Crystals of four elements: calculated bulk modulus, band gap, Debye temperature and mean nearest-neighbour distance

The table lists the bulk modulus, band gap, Debye temperature and mean nearest-neighbour distance of 8 crystals of four elements, as calculated at the PBEsol level with the unnamed plane-wave code.

| crystal | structure | bulk modulus (GPa) | band gap (eV) | elastic Debye temperature (K) | mean nearest-neighbour distance (Å) |
|---|---|---|---|---|---|
| Mg3ZnCd2Te6 | P31m | 40 | 1.3 | 175 | 2.72 |
| Zn3HgTe3S | Pmm2 | 52 | 0.5 | 209 | 2.50 |
| Ta3Mo3C5N | P2 | 345 | 0.0 | 632 | 2.19 |
| Ba2TiMoO6 | Fm-3m | 186 | 0.0 | 569 | 2.16 |
| Ba2CuTeO6 | I4/mmm | 97 | 0.0 | 328 | 2.13 |
| ZrMo3CN3 | Amm2 | 306 | 0.0 | 539 | 2.12 |
| AlB4As2P3 | R3m | 128 | 0.0 | 671 | 2.03 |
| AlGa3In2N6 | P3m1 | 166 | 0.5 | 520 | 1.96 |

The highest Debye temperature in the table is found for AlB4As2P3 (671 K), and the lowest for Mg3ZnCd2Te6 (175 K). A tendency is observed for the band gap to be smaller where the Debye temperature is higher.

AlGa3In2N6 goes against this: its Debye temperature is higher than that of Ba2CuTeO6 (520 K against 328 K), yet its band gap is larger (0.5 eV against 0.0 eV). The mean Debye temperature is 237 K for the 3 crystals that contain tellurium and 586 K for those that do not.